This table holds calculated minimum direct gap and ionisation energy for 10 films with (11-20) faces. The method was BLYP, run in SIESTA. Relaxation of the structures was done first, with PBE.

| crystal | crystal structure | film | minimum direct gap (eV) | ionisation energy (eV) |
|---|---|---|---|---|
| Y2Ni2BiSb(11-20) | R3m | 9.1 Å | 0.161 | 2.96 |
| ZnGeN2(11-20) | R3m | 9.7 Å | 0.334 | 5.07 |
| Pb4TeSeS2(11-20) | R3m | 8.8 Å | 1.350 | 4.35 |
| Si3Ge(11-20) | R3m | 7.8 Å, H-capped | 1.399 | 4.48 |
| Ga2InSb2As(11-20) | P3m1 | 4.4 Å | 1.470 | 4.60 |
| Cd2HgSeS2(11-20) | P3m1 | 6.4 Å | 1.509 | 5.31 |
| CdPbSeS(11-20) | R3m | 6.3 Å | 1.630 | 5.05 |
| MgZn4Se4S(11-20) | R3m | 8.1 Å | 2.330 | 5.58 |
| MgAlGaO4(11-20) | R3m | 4.8 Å | 2.720 | 6.16 |
| Na3I2Cl(11-20) | P-3m1 | 6.6 Å | 3.161 | 5.09 |

Crystals with a larger minimum direct gap mostly have a higher ionisation energy as well. Si3Ge(11-20) and ZnGeN2(11-20) break the tendency. With 1.399 eV, the minimum direct gap of Si3Ge(11-20) is larger than the 0.334 eV of ZnGeN2(11-20). Its ionisation energy, 4.48 eV, is lower than the 5.07 eV of ZnGeN2(11-20). The ionisation energy is highest for MgAlGaO4(11-20) and lowest for Y2Ni2BiSb(11-20). The values are 6.16 eV and 2.96 eV.